## Data set: minimum direct gaps of crystals that contain germanium

The data set covers 15 crystals that contain germanium. Their minimum direct gaps are computed values, from r2SCAN calculations run in VASP. The calculations use structures previously relaxed with a different method, PBE+D3(BJ). Mean atomic masses are included for reference and are derived from the formulae, not from the calculations.

```
crystal,minimum direct gap (eV),mean atomic mass (u)
ZrGeTe4 (Cmc2_1),0.39,112.4
GePbP2 (P3m1),0.60,85.4
GeSn2Se6 (P-31m),0.63,87.1
GeSnSe2S2 (Pm),0.64,68.9
LaYGeI2 (R3m),0.67,110.8
GeSn3Se3S5 (Pm),0.81,68.8
GeSnS4 (P2/m),1.35,53.3
ZrGe2SnO8 (Pmm2),1.39,40.3
GeS2 (P4_2/nmc),1.65,45.6
SiGe3C4 (P3m1),1.70,36.8
MgGeBr6 (R3),1.78,72.0
Zr2SiGeO8 (Pmm2),2.19,34.3
ZrGePb2O6 (Pmm2),2.62,67.4
GeS2 (I-42d),2.94,45.6
Mg2ZrGeO6 (Pmm2),3.42,30.8
```

Sorting the table by mean atomic mass shows that the minimum direct gap is mostly smaller where the mean atomic mass is higher, though not in every case. MgGeBr6 and GeSnS4 go against this tendency. The mean atomic mass of MgGeBr6 is higher (72.0 u compared with 53.3 u), but its minimum direct gap, at 1.78 eV, is larger than the 1.35 eV of GeSnS4. The values of minimum direct gap span from 0.39 eV (ZrGeTe4) up to 3.42 eV (Mg2ZrGeO6).